VASP calculations with TPSS gave the maximum gap near the Fermi level and maximum atomic spin moment of the 7 point defects in crystals that contain zirconium set out in the table. Before these calculations, all structures were relaxed with r2SCAN.

\begin{tabular}{lrrrr}
\hline
crystal & crystal structure & defect & max. gap near the Fermi level (eV) & max. spin moment of an atom (μB) \\
\hline
ZrO2 & P4\_2/nmc & Ta-doped, cell of 24 atoms & 3.9 & 0.63 \\
ZrHfO4 & P-4m2 & Zr vacancy, cell of 23 atoms & 2.7 & 0.63 \\
BaZrO3 & I4/mcm & 16.7\% N & 1.7 & 0.55 \\
ZrTi2Pb3O9 & Pm & 5.56\% N & 1.5 & 0.48 \\
ZrSi5N8 & I-4 & N vacancy (next to 3 Si), cell of 27 atoms & 1.1 & 0.20 \\
Zr3Ge3N8 & C2 & Ga-doped, cell of 28 atoms & 1.7 & 0.17 \\
ZrHfGe2O8 & I-4 & In-doped, cell of 24 atoms & 4.2 & 0.10 \\
\hline
\end{tabular}

No obvious pattern links the maximum atomic spin moment of these crystals to their maximum gap near the Fermi level.